We calculated the formation energy and volume per atom of 13 crystals that contain oxygen with MACE-MPA-0, using MACE. The results are summarized in the table. Unlike the other columns, the mean atomic mass is taken from the formula, not calculated.

```json
[
  {"crystal": "HfSiO4 (I4_1/amd)", "mean atomic mass (u)": 45.10, "formation energy (eV/atom)": -3.3709, "volume per atom (Å³)": 11.0},
  {"crystal": "HgGeO3 (R-3c)", "mean atomic mass (u)": 64.24, "formation energy (eV/atom)": -1.0706, "volume per atom (Å³)": 11.4},
  {"crystal": "AlCuO2 (R3m)", "mean atomic mass (u)": 30.63, "formation energy (eV/atom)": -1.7913, "volume per atom (Å³)": 11.6},
  {"crystal": "ZrNbO4 (Pmc2_1)", "mean atomic mass (u)": 41.35, "formation energy (eV/atom)": -2.9925, "volume per atom (Å³)": 11.7},
  {"crystal": "Sc2AlInO6 (P-6m2)", "mean atomic mass (u)": 32.77, "formation energy (eV/atom)": -2.9576, "volume per atom (Å³)": 12.1},
  {"crystal": "Sr2TiRuO6 (Fm-3m)", "mean atomic mass (u)": 42.02, "formation energy (eV/atom)": -2.6169, "volume per atom (Å³)": 12.5},
  {"crystal": "Hf2Si2SO7 (Cm)", "mean atomic mass (u)": 46.43, "formation energy (eV/atom)": -2.9473, "volume per atom (Å³)": 12.6},
  {"crystal": "AlGaIn2Cd2O8 (R3m)", "mean atomic mass (u)": 48.51, "formation energy (eV/atom)": -1.8427, "volume per atom (Å³)": 13.0},
  {"crystal": "GdTaO4 (P2/c)", "mean atomic mass (u)": 67.03, "formation energy (eV/atom)": -3.4104, "volume per atom (Å³)": 13.0},
  {"crystal": "Sr2TiBiO6 (P4/mmm)", "mean atomic mass (u)": 52.81, "formation energy (eV/atom)": -2.5199, "volume per atom (Å³)": 14.4},
  {"crystal": "LaRuBi2O6 (R3)", "mean atomic mass (u)": 75.39, "formation energy (eV/atom)": -1.7184, "volume per atom (Å³)": 15.4},
  {"crystal": "TaPb2BiO6 (Pmm2)", "mean atomic mass (u)": 90.03, "formation energy (eV/atom)": -1.8587, "volume per atom (Å³)": 17.7},
  {"crystal": "Ba2LaTaO6 (Amm2)", "mean atomic mass (u)": 69.05, "formation energy (eV/atom)": -3.1225, "volume per atom (Å³)": 18.4}
]
```

At 18.4 Å³, the volume per atom of Ba2LaTaO6 is the largest in the set. At the other end is HfSiO4, with 11.0 Å³. In most cases, a crystal whose volume per atom is larger also has a higher mean atomic mass.

Compare Sr2TiRuO6 with HgGeO3: the volume per atom is 12.5 Å³ for Sr2TiRuO6 and 11.4 Å³ for HgGeO3, so Sr2TiRuO6 has the larger volume per atom. Its mean atomic mass, however, is lower, 42.02 u against 64.24 u. The volume per atom of HgGeO3, 11.4 Å³, is close to the 11.6 Å³ of AlCuO2. Their values of the mean atomic mass are well apart, 64.24 u and 30.63 u. On average, the volume per atom is 16.4 Å³ for the 3 crystals that contain tantalum, and 12.6 Å³ for the rest.